### Films that contain molybdenum and their surface energy, work function and density of states near the Fermi level

The following table contains calculated values: the surface energy, work function and density of states near the Fermi level of 13 films that contain molybdenum, obtained with PBEsol in VASP 6.6.1.

```
crystal         crystal structure    film  surface energy (J/m²)  work function (eV)  DOS within 0.2 eV of the Fermi level (states/eV per atom)
TaWMo(110)                   I4mm   6.7 Å                  3.346               4.784                                                      0.991
Nb2WMo2(10-11)               R-3m  11.3 Å                  3.335               3.477                                                      0.775
WMo5(100)                    C2/m   3.8 Å                  3.266               4.174                                                      1.236
WMo2(010)                    C2/m   4.4 Å                  3.152               4.535                                                      1.053
RuMo(100)                      C2   3.5 Å                  3.040               4.412                                                      1.108
VMoN2(11-20)                P-6m2   5.6 Å                  2.634               3.975                                                      0.604
MoSi(001)                   P2_13   9.7 Å                  2.473               4.177                                                      0.713
Ta2WMoSi8(010)               Cmm2   8.0 Å                  2.398               4.333                                                      0.500
Ta2Mo2CN(100)               I-4m2   8.7 Å                  2.344               4.077                                                      0.735
MoB4(110)                    Immm  15.2 Å                  2.247               5.155                                                      0.184
MoGe2(100)                   Pnma   9.5 Å                  2.033               4.828                                                      0.589
TiMoSi2(100)               P2_1/m   9.7 Å                  1.863               4.010                                                      0.694
MoSi2C3(010)                 Imm2   9.6 Å                  1.717               5.236                                                      0.351
```

The highest surface energy is found for TaWMo(110) and the lowest for MoSi2C3(010). As the surface energy increases, the density of states near the Fermi level mostly increases too. Compare Nb2WMo2(10-11) with RuMo(100). The surface energy is higher for Nb2WMo2(10-11) (3.335 J/m², against 3.040 J/m²), while the density of states near the Fermi level of Nb2WMo2(10-11) is lower (0.775 states/eV per atom, against 1.108 states/eV per atom). Of the crystals in the table, 5 contain tungsten. Their mean surface energy is 3.099 J/m², and that of the others 2.294 J/m².